Computed formation energy and volume per atom across crystals that contain platinum

The table lists the formation energy and volume per atom of 14 crystals that contain platinum, calculated with rev-vdW-DF2 in VASP 6.6.1.

```
crystal             formation energy (eV/atom)  volume per atom (Å³)
TaPtTe2Se2 (P2/m)                       -0.334                25.832
PtReTe4 (P2/m)                          -0.022                25.494
PtMoTe4 (P-6m2)                         -0.128                25.487
Cr2PtTe4Se2 (P3m1)                      -0.300                23.762
Pt2MoTe3Se3 (P3m1)                      -0.257                23.268
Ta2PtSnSe8 (P3m1)                       -0.528                23.112
NiPt3Te4 (R3m)                          -0.267                22.347
HfPtSe3S (Pm)                           -0.867                22.220
ZrPtSe2S2 (P-3m1)                       -1.034                22.182
Pt2Te2SeS (Pm)                          -0.376                21.840
Hf2PtSe2S4 (P-3m1)                      -1.179                21.730
PdPtSe2S2 (Pc)                          -0.303                21.055
Hf2PtS6 (C2/m)                          -1.266                20.928
PtGeO2 (P4mm)                           -0.554                13.945
```

The volume per atom mostly increases with the formation energy, so a higher formation energy usually means a larger volume per atom. A departure from this pattern appears for Pt2MoTe3Se3 and TaPtTe2Se2. The formation energy is higher for Pt2MoTe3Se3 (-0.257 eV/atom) than for TaPtTe2Se2 (-0.334 eV/atom), yet the volume per atom is smaller for Pt2MoTe3Se3 (23.268 Å³) than for TaPtTe2Se2 (25.832 Å³). The 7 crystals that contain tellurium have a mean volume per atom of 24.004 Å³, compared with 20.739 Å³ for the others.